Each row of the table is one of 15 crystals of space group C2/m that contain copper, and the columns give the volume per atom, density and formation energy. All values come from calculations with PET-OMAD-S, run in UPET 0.3.1.

| crystal | volume per atom (Å³) | density (g/cm³) | formation energy (eV/atom) |
|---|---|---|---|
| Cu6Pt | 11.95 | 11.44 | -0.059 |
| Cu2AuSn3 | 19.65 | 9.58 | -0.114 |
| Cu3AuSn4 | 19.31 | 9.27 | -0.101 |
| Cu2AgSn2 | 17.54 | 8.95 | 0.054 |
| Cu2H | 8.38 | 8.46 | 0.036 |
| In2Cu | 20.04 | 8.10 | 0.106 |
| AlCuAg | 14.34 | 7.66 | -0.088 |
| Cu3BiSe4 | 19.69 | 7.54 | -0.125 |
| Zr4CuAg | 19.68 | 7.54 | -0.115 |
| Al6CuRu2 | 13.81 | 5.71 | -0.449 |
| AlCu | 13.60 | 5.53 | -0.225 |
| Sr2CaMgCu4P4 | 18.17 | 4.71 | -0.761 |
| NaCu3Ru2S6 | 19.07 | 4.41 | -0.270 |
| AlGa2Cu3S6 | 18.69 | 4.07 | -0.500 |
| Al2GaCu3S6 | 18.45 | 3.80 | -0.611 |

In2Cu has the highest formation energy in this set, 0.106 eV/atom, while Sr2CaMgCu4P4 has the lowest, -0.761 eV/atom. The formation energy and the density tend to go together in this table: a higher formation energy usually comes with a higher density. Not every pair follows the trend. In2Cu, whose formation energy is higher than that of Cu2AuSn3 (0.106 eV/atom versus -0.114 eV/atom), has a density of 8.10 g/cm³, which is lower than the 9.58 g/cm³ found for Cu2AuSn3. For the 3 crystals in the table that contain sulfur, the formation energy averages -0.460 eV/atom, while the remaining crystals average -0.153 eV/atom.

The calculations say nothing about whether all of these crystals can be made, and a few of them exist only on paper.